Comparing distance to the site's neighbours and change in volume per atom in copper-doped crystals

Let me start with what is in the table: 14 copper-doped crystals and their distance to the site's neighbours and change in volume per atom, each value from a MACE calculation with MACE-MPA-0.

```
crystal,crystal structure,defect,mean distance to neighbours (Å),change in volume (%)
Ni2SiO4,spinel,"Cu-doped, cell of 28 atoms",2.12,0.37
Ti2MnNiO6,R3,"Cu-doped, cell of 40 atoms",2.19,0.10
ZnAg2SiS4,Pc,"Cu-doped, cell of 32 atoms",2.31,-0.35
ZnCdSeS,P3m1,"Cu-doped, cell of 36 atoms",2.44,0.14
Co2NiSiGe,P-6m2,"Cu-doped, +1.5% biaxial strain in the (0001) plane, cell of 30 atoms",2.45,0.46
PbF2,Immm,"Cu-doped, +1.6% biaxial strain in the (110) plane, cell of 24 atoms",2.51,-0.80
MnFeNi5Pt,Immm,"Cu-doped, cell of 32 atoms",2.53,-1.16
Sn,diamond,"Cu-doped, cell of 32 atoms",2.59,-1.84
V3Co,Pm-3n,"Cu-doped, cell of 32 atoms",2.65,0.71
MgTe,wurtzite,"Cu-doped, cell of 36 atoms",2.66,-0.19
PtRu2,R32,"Cu-doped, cell of 24 atoms",2.72,-0.19
Pd2Ir,CdI2 type,"Cu-doped, cell of 27 atoms",2.75,-0.20
In3Ni2,P-3m1,"Cu-doped, cell of 30 atoms",2.82,0.59
KAgMo2C2,P-6m2,"Cu-doped, cell of 24 atoms",3.03,-0.88
```

Sorting these crystals by distance to the site's neighbours tells us nothing clear about their change in volume per atom. If we look down the distance to the site's neighbours column, Cu-doped KAgMo2C2 has the largest distance to the site's neighbours, 3.03 Å, while Cu-doped Ni2SiO4 has the smallest distance to the site's neighbours, 2.12 Å. The 3 crystals that contain silicon have a mean distance to the site's neighbours of 2.29 Å, and the rest a mean of 2.63 Å.